# Band gap and electron affinity in films that contain fluorine

This entry lists 6 films that contain fluorine together with their band gap and electron affinity, which I obtained from PBE calculations in VASP. I used structures relaxed with LDA as input for these calculations.

```
crystal        crystal structure                    film  band gap (eV)  electron affinity (eV)
LiF(001)               rock salt                  17.6 Å            6.9                     0.8
NaF(001)               rock salt                  11.3 Å            5.8                     1.0
RbGaHF3(100)                   –   7 Å, H at the surface            6.0                     1.2
RbGaBrF3(100)                  –  7 Å, Br at the surface            4.3                     2.7
RbGaClF3(100)                  –  7 Å, Cl at the surface            5.2                     2.8
RbGaF4(100)                I-4m2                  14.8 Å            4.9                     3.6
```

As a rule, a larger band gap goes with a smaller electron affinity in this table. Compare RbGaHF3(100) with NaF(001): the first has the larger band gap (6.0 eV against 5.8 eV) and still the larger electron affinity (1.2 eV against 1.0 eV). RbGaF4(100) has the largest electron affinity in the table, 3.6 eV, and LiF(001) the smallest, 0.8 eV.